The table below lists the maximum shift of a host atom, outward shift of the neighbours and density of states near the Fermi level of 9 point defects in crystals that contain niobium, all calculated with PBE in GPAW 26.7.0.

| crystal | crystal structure | defect | max. shift of a host atom (Å) | mean outward shift of neighbours (Å) | DOS within 0.4 eV of the Fermi level (states/eV per atom) |
|---|---|---|---|---|---|
| NbSF2 | P4/mmm | S vacancy, cell of 31 atoms | 0.176 | 0.18 | 0.577 |
| NbSiC2 | R3m | Nb-on-Si antisite, cell of 28 atoms | 0.185 | 0.14 | 0.401 |
| NbSi5C6 | P3m1 | C vacancy (site 2 of 6), cell of 47 atoms | 0.099 | 0.07 | 0.230 |
| NbAl10W | P312 | Nb-on-Al antisite (site 1 of 5), cell of 36 atoms | 0.047 | 0.03 | 0.252 |
| Nb2InC | P6_3/mmc | Nb-on-In antisite, cell of 32 atoms | 0.022 | −0.01 | 0.449 |
| NbW2 | I4/mmm | W-on-Nb antisite, −1.6% biaxial strain in the (001) plane, cell of 27 atoms | 0.016 | −0.02 | 0.423 |
| NbW2Mo2 | I4mm | W vacancy (8-fold site), cell of 24 atoms | 0.025 | −0.02 | 0.666 |
| Nb3Rh | Pm-3n | Nb vacancy, cell of 31 atoms | 0.173 | −0.03 | 0.970 |
| NbRu6Mo | P4/mmm | Mo vacancy, +2% biaxial strain in the (001) plane, cell of 31 atoms | 0.046 | −0.03 | 1.207 |

The Mo vacancy in NbRu6Mo has the highest density of states near the Fermi level in the table, at 1.207 states/eV per atom, and the C vacancy in NbSi5C6 has the lowest density of states near the Fermi level, at 0.230 states/eV per atom. Broadly, where the outward shift of the neighbours is larger, the density of states near the Fermi level is lower. One exception is given by the S vacancy in NbSF2 and the Nb-on-Al antisite in NbAl10W: the outward shift of the neighbours is larger for the S vacancy in NbSF2 (0.18 Å) than for the Nb-on-Al antisite in NbAl10W (0.03 Å), while the density of states near the Fermi level is higher for the S vacancy in NbSF2 (0.577 states/eV per atom) than for the Nb-on-Al antisite in NbAl10W (0.252 states/eV per atom).